In the table below are the effective electron mass, band gap and mean nearest-neighbour distance of 6 sheets that contain iodine. These values were not taken from elsewhere but calculated by us with PBEsol in the unnamed plane-wave code.

| crystal | electron mass (mₑ) | band gap (eV) | mean nearest-neighbour distance (Å) |
|---|---|---|---|
| Ba3ICl5 | 0.535 | 4.9 | 3.078 |
| Cd3ICl5 | 0.435 | 3.5 | 2.663 |
| Pb3ICl5 | 0.394 | 2.8 | 2.923 |
| Sn3ICl5 | 0.384 | 2.2 | 2.869 |
| Zr8IBrN8Cl6 | 0.311 | 1.8 | 2.307 |
| Zr4IN4Cl3 | 0.307 | 1.8 | 2.317 |

There is a general tendency for the band gap to be larger where the mean nearest-neighbour distance is larger, even if not every crystal follows it. This tendency does not hold everywhere. Pb3ICl5 has a larger mean nearest-neighbour distance than Cd3ICl5 (2.923 Å against 2.663 Å), yet its band gap of 2.8 eV is smaller than the 3.5 eV of Cd3ICl5. Among these crystals, Ba3ICl5 has the largest mean nearest-neighbour distance, at 3.078 Å, while Zr8IBrN8Cl6 has the smallest, at 2.307 Å.